Summary of Fermi velocity and lattice parameter a for crystals of the ReO3 type

All values in the table are calculated. They cover the Fermi velocity and lattice parameter a of 6 crystals of the ReO3 type and come from PBEsol runs in VASP.

| crystal | mean Fermi velocity (×10⁵ m/s) | a (Å) |
|---|---|---|
| MoS3 | 5.5 | 4.632 |
| CoCl3 | 2.3 | 4.550 |
| CoBr3 | 2.2 | 4.864 |
| CoF3 | 2.1 | 3.741 |
| CoH3 | 1.9 | 3.097 |
| Na3N | 1.3 | 4.705 |

The highest Fermi velocity belongs to MoS3 (5.5 ×10⁵ m/s), the lowest Fermi velocity to Na3N (1.3 ×10⁵ m/s). The lattice parameter a and the Fermi velocity do not appear to be related here in any clear way.